Calculated minimum direct gap and mean nearest-neighbour distance of crystals of space group R3m

Using SIESTA 5.4.2 with PW91, we computed the minimum direct gap and mean nearest-neighbour distance of 11 crystals of space group R3m, and the table reports the results. The mean atomic mass is given for reference and follows from the formula, not from the calculations.

| crystal | minimum direct gap (eV) | mean nearest-neighbour distance (Å) | mean atomic mass (u) |
|---|---|---|---|
| Cd4HgSe5 | 0.147 | 2.688 | 104.51 |
| Cd2SeS | 0.699 | 2.598 | 83.96 |
| ZrSnPb2O6 | 2.836 | 2.155 | 72.03 |
| CdZnS2 | 1.373 | 2.422 | 60.48 |
| Ga3In2P5 | 0.601 | 2.443 | 59.37 |
| Zn5SeS4 | 1.597 | 2.358 | 53.41 |
| Ga3In2N5 | 0.145 | 2.024 | 50.88 |
| BaTiO3 | 2.931 | 2.063 | 46.64 |
| Mg2SeS | 2.649 | 2.516 | 39.91 |
| InBN2 | 0.817 | 1.724 | 38.41 |
| AlBP2 | 1.212 | 2.121 | 24.93 |

The largest minimum direct gap in the table belongs to BaTiO3 (2.931 eV), and the smallest to Ga3In2N5 (0.145 eV). For these crystals, knowing the mean atomic mass says little about the minimum direct gap. Taking only the 3 crystals that contain indium, the mean minimum direct gap comes to 0.521 eV. Over all other entries it is 1.680 eV.